Sheets that contain gallium: ionisation energy, energy above the bulk, mean nearest-neighbour distance and minimum direct gap

Here are 11 sheets that contain gallium with their ionisation energy, energy above the bulk, mean nearest-neighbour distance and minimum direct gap. The values come from r2SCAN+D3(BJ) calculations run in VASP 6.6.1.

```
crystal              form  ionisation energy (eV)  energy above the bulk (J/m²)  mean nearest-neighbour distance (Å)  minimum direct gap (eV)
GaTeCl           2 layers                    6.81                           0.3                                2.330                      2.8
GaInS3       single layer                    7.10                           0.3                                2.329                      2.7
GaS              4 layers                    5.93                           0.3                                2.326                      2.5
Ga3In3Se4S2  single layer                    6.18                           0.2                                2.472                      2.2
GaIn5Te3Se3  single layer                    5.84                           0.2                                2.637                      2.0
Ga3InSe4         2 layers                    5.82                           0.3                                2.474                      1.8
Ga2Se5           2 layers                    5.53                           0.3                                2.420                      1.8
GaSe             4 layers                    5.48                           0.3                                2.445                      1.7
Ga5InTe6         2 layers                    5.13                           0.3                                2.575                      1.6
GaIn5Se4S2       2 layers                    6.02                           0.3                                2.550                      1.6
Ga2In4TeSe5  single layer                    5.74                           0.3                                2.582                      1.5
```

- The ionisation energy runs from 5.13 eV for Ga5InTe6 up to 7.10 eV for GaInS3.
- Crystals with a larger minimum direct gap mostly have a higher ionisation energy as well, though not in every case.
- Compare Ga3InSe4 and GaIn5Se4S2: Ga3InSe4 has a minimum direct gap of 1.8 eV and GaIn5Se4S2 one of 1.6 eV, so Ga3InSe4 has the larger minimum direct gap. Its ionisation energy is lower, though: 5.82 eV for Ga3InSe4, 6.02 eV for GaIn5Se4S2.
- For the 4 crystals that contain sulfur, the ionisation energy averages 6.31 eV. The others average 5.76 eV.